**Calculated Young's modulus, elastic constant C12 and mean nearest-neighbour distance of crystals that contain silicon**

In this example we computed the Young's modulus, elastic constant C12 and mean nearest-neighbour distance of 9 crystals that contain silicon. Every calculation used MACE-MPA-0+D3(BJ) and was run in MACE 0.3.16.

| crystal | Young's modulus (GPa) | C12 (GPa) | mean nearest-neighbour distance (Å) |
|---|---|---|---|
| TiCd2SiO6 (Fm-3m) | 254.40 | 149.9 | 1.96 |
| LaTaSiGeO8 (I-4m2) | 212.08 | 73.9 | 1.79 |
| ZrHfSiGeO8 (I-4m2) | 230.72 | 77.2 | 1.77 |
| LaNbSi2O8 (I-4m2) | 159.84 | 50.1 | 1.75 |
| LaTaSi2O8 (I-4m2) | 194.79 | 60.9 | 1.75 |
| YNbSi2O8 (I-4m2) | 208.49 | 66.7 | 1.73 |
| ScNbSi2O8 (I-4m2) | 238.26 | 78.8 | 1.71 |
| ScTaSi2O8 (I-4m2) | 256.84 | 83.5 | 1.71 |
| SiO2 (P3_221) | 92.66 | 9.9 | 1.62 |

When we sorted the crystals by elastic constant C12, the Young's modulus mostly rose along with it: where the elastic constant C12 was higher, the Young's modulus was usually higher too. The trend breaks for TiCd2SiO6 and ScTaSi2O8. Although the elastic constant C12 of TiCd2SiO6 is higher (149.9 GPa, compared with 83.5 GPa for ScTaSi2O8), the Young's modulus of TiCd2SiO6 is lower (254.40 GPa, compared with 256.84 GPa).

The highest elastic constant C12 in the table belonged to TiCd2SiO6, with 149.9 GPa, and the lowest to SiO2, with 9.9 GPa. We then looked at a series in which one element moved down its group while the rest stayed the same: ScNbSi2O8 78.8 GPa, YNbSi2O8 66.7 GPa, LaNbSi2O8 50.1 GPa. Here the elastic constant C12 fell each time.